The surface energy and work function of 12 films with (0001) faces were calculated with PBE in VASP and are tabulated below.

```
crystal       crystal structure    film  surface energy (J/m²)  work function (eV)
Cu(0001)                    hcp  10.6 Å                    1.2                 4.7
Co(0001)                    hcp   6.0 Å                    2.2                 5.0
K(0001)                     hcp  15.6 Å                    0.1                 2.4
Ti(0001)                    hcp   4.6 Å                    1.9                 4.2
Ru3Re(0001)            P6_3/mmc   4.3 Å                    2.6                 4.9
Ag(0001)               P6_3/mmc   7.2 Å                    0.7                 4.4
Cs(0001)                    hcp   4.4 Å                    0.1                 2.2
Al3Pt2(0001)              P-3m1  15.7 Å                    1.5                 4.2
Zn(0001)                    hcp   9.9 Å                    0.3                 4.2
TaSiGe(0001)             P3_212   6.7 Å                    2.0                 4.3
CuS(0001)              P6_3/mmc  13.7 Å                    0.6                 3.7
Te(0001)                 P3_121  13.9 Å                    0.5                 4.6
```

The work function ranges from 2.2 eV for Cs(0001) to 5.0 eV for Co(0001). Crystals with a larger work function generally have a higher surface energy. Although the work function of Te(0001) is larger than that of Ti(0001) (4.6 eV against 4.2 eV), its surface energy is lower (0.5 J/m² against 1.9 J/m²).